Calculated values of minimum optical phonon frequency and volume per atom are given for 10 crystals that contain ruthenium. All calculations were carried out in MACE 0.3.16 at the MACE-MPA-0 level.

```json
[
  {"crystal": "PtRu (P4/mmm)", "min. optical phonon at Γ (cm⁻¹)": 142.97, "volume per atom (Å³)": 14.63},
  {"crystal": "Co3RuSi3Ge (R3)", "min. optical phonon at Γ (cm⁻¹)": 140.14, "volume per atom (Å³)": 11.79},
  {"crystal": "CuRu (C2/m)", "min. optical phonon at Γ (cm⁻¹)": 105.12, "volume per atom (Å³)": 13.00},
  {"crystal": "NbRu3O8 (Cmmm)", "min. optical phonon at Γ (cm⁻¹)": 89.26, "volume per atom (Å³)": 11.25},
  {"crystal": "CoPdRu2Si8 (P4mm)", "min. optical phonon at Γ (cm⁻¹)": 77.56, "volume per atom (Å³)": 14.72},
  {"crystal": "Co2NiRu2Si10 (Cm)", "min. optical phonon at Γ (cm⁻¹)": 69.40, "volume per atom (Å³)": 13.80},
  {"crystal": "KLaRu2O6 (P4/mmm)", "min. optical phonon at Γ (cm⁻¹)": 40.86, "volume per atom (Å³)": 12.75},
  {"crystal": "RuMo (R-3m)", "min. optical phonon at Γ (cm⁻¹)": 19.24, "volume per atom (Å³)": 14.93},
  {"crystal": "La2GaRuO6 (P4/mmm)", "min. optical phonon at Γ (cm⁻¹)": -68.48, "volume per atom (Å³)": 12.31},
  {"crystal": "Ba2RuBO6 (Fm-3m)", "min. optical phonon at Γ (cm⁻¹)": -710.03, "volume per atom (Å³)": 11.87}
]
```

No clear relation between the minimum optical phonon frequency and the volume per atom is seen in this table. At the upper end of the range of minimum optical phonon frequency lies PtRu with 142.97 cm⁻¹. At the lower end lies Ba2RuBO6 with -710.03 cm⁻¹. When the table is divided into the 4 crystals that contain oxygen and the rest, mean values of the minimum optical phonon frequency of -162.10 cm⁻¹ and 92.41 cm⁻¹ are found. In the phonon table, imaginary frequencies are listed as negative values. A negative entry indicates that the structure is not stable in this form.